**Computed density, band gap and lattice parameter a for crystals of space group P6_222**

Calculated with AM05 in VASP 6.6.1, the density, band gap and lattice parameter a of 7 crystals of space group P6_222 are summarized in the following table.

| crystal | density (g/cm³) | band gap (eV) | a (Å) |
|---|---|---|---|
| SnO2 | 3.66 | 2.0 | 6.000 |
| TiO2 | 2.24 | 3.4 | 5.721 |
| GeO2 | 3.51 | 3.3 | 5.391 |
| MoSn2 | 9.69 | 0.2 | 5.170 |
| SiO2 | 2.39 | 5.7 | 5.094 |
| CO2 | 3.00 | 6.2 | 4.264 |
| MoC2 | 7.83 | 0.0 | 4.041 |

Of all entries, SnO2 has the largest lattice parameter a (6.000 Å) and MoC2 the smallest (4.041 Å). The density and the lattice parameter a do not appear to be related in any systematic way here.